## Computed change in volume per atom and distance to the site's neighbours for point defects in crystals that contain zirconium

Listed below are 10 point defects in crystals that contain zirconium together with their change in volume per atom and distance to the site's neighbours, as calculated with PET-MAD-S 1.6 using UPET 0.3.1.

| crystal | crystal structure | defect | change in volume (%) | mean distance to neighbours (Å) |
|---|---|---|---|---|
| ZrO2 | I4_1/amd | 5% F | 1.06 | 2.25 |
| Zr3Ta3Al2C4 | P-3m1 | 8.33% N | -0.20 | 2.27 |
| ZrTa5C6 | P-3m1 | 20% Sc | 1.88 | 2.33 |
| Zr2HfN3 | P-3m1 | 11.1% Na | 0.00 | 2.35 |
| ZrN | NiAs type | 5.56% P | 2.89 | 2.44 |
| ZrHf3Se8 | P-4m2 | 12.5% Cl | -1.46 | 2.70 |
| LaZr3Si4 | Pm | 8.33% Nb, −0.75% biaxial strain in the (001) plane | -0.62 | 2.77 |
| Zr2Ni | I4/mcm | 25% Ag | 3.60 | 2.83 |
| Ba2ZrTaO6 | P4/mmm | K-doped, cell of 30 atoms | -0.85 | 2.96 |
| Zr5SiSb3 | P6_3/mcm | 8.33% Sn | 0.04 | 3.21 |

The largest change in volume per atom in the table belongs to Zr2Ni with 25% Ag (3.60 %), the smallest to ZrHf3Se8 with 12.5% Cl (-1.46 %). Within this set, the change in volume per atom does not follow the distance to the site's neighbours in any clear way.